## Crystals of four elements and their densities of states near the Fermi level

Using CP2K 2026.2 at the optB88-vdW level, we obtain the densities of states near the Fermi level for 14 crystals of four elements. The table below summarizes them. All structures enter these calculations after a prior relaxation with PBE. We derive the mean atomic mass from the formula alone, not from the calculations.

| crystal | DOS within 0.2 eV of the Fermi level (states/eV per atom) | mean atomic mass (u) |
|---|---|---|
| HfNbPb2O6 (P4/mmm) | 0.38 | 78 |
| ZrMoPBr (Pmm2) | 0.37 | 75 |
| BaZrAl4Au4 (P4mm) | 0.52 | 112 |
| Hf2V2SiGe (P4mm) | 0.44 | 93 |
| NbMo2CN2 (P3m1) | 0.34 | 54 |
| TaNbCN (P3m1) | 0.62 | 75 |
| ZrPtAs2Cl2 (P2/m) | 0.35 | 85 |
| GaNiCuPd (F-43m) | 0.53 | 75 |
| Y4MgScRu2 (R-3m) | 1.03 | 78 |
| ZrHf4C4O (R3m) | 0.27 | 87 |
| Y4MgScOs2 (R-3m) | 0.83 | 101 |
| NiPtSiGe (P2_1/m) | 0.37 | 89 |
| LuAlSnC2 (P-4m2) | 0.46 | 69 |
| ZrHfCo4Si4 (C2/m) | 0.51 | 62 |

Across the table, the mean atomic mass and the density of states near the Fermi level vary without a recognizable pattern.